**Table of maximum atomic spin moment and maximum gap near the Fermi level: point defects in crystals that contain nitrogen**

Below are maximum atomic spin moment and maximum gap near the Fermi level for 12 point defects in crystals that contain nitrogen. The values come from LAK calculations run in VASP 6.6.1. Geometries were taken from r2SCAN relaxations done before these calculations.

```
crystal   crystal structure                                      defect  max. spin moment of an atom (μB)  max. gap near the Fermi level (eV)
Si3Ge3N8                 Pm                  Sb-doped, cell of 28 atoms                             0.221                               1.669
AlBN2                  P3m1   N vacancy (next to 1 B), cell of 35 atoms                             0.308                               2.760
GaAlN2                   Cm                   C-doped, cell of 24 atoms                             0.332                               2.607
Ag3SeNO3                R3c                  Sn-doped, cell of 32 atoms                             0.252                               0.715
Zr3Sn3N8               R-3m  Zr vacancy (6-fold site), cell of 27 atoms                             0.412                               2.149
Al4PN3                   Pm                  Si-doped, cell of 32 atoms                             0.216                               0.738
SiGe5N8                  Pm                  Ga-doped, cell of 28 atoms                             0.192                               3.172
Si2SnN4                  Cc                Sn vacancy, cell of 27 atoms                             0.625                               1.062
Mg3WN4               Pmn2_1                   V-doped, cell of 32 atoms                             0.228                               3.400
CN                     Pnnm                  As-doped, cell of 32 atoms                             0.223                               1.382
SiN2                   Pa-3                  As-doped, cell of 24 atoms                             0.248                               2.259
Hf3Si3N8                 C2                  In-doped, cell of 28 atoms                             0.189                               2.633
```

No clear link between maximum atomic spin moment and maximum gap near the Fermi level appears here. Sn-doped Ag3SeNO3 and As-doped SiN2 have nearly the same maximum atomic spin moment, 0.252 μB and 0.248 μB. Their maximum gap near the Fermi level differs clearly: 0.715 eV against 2.259 eV.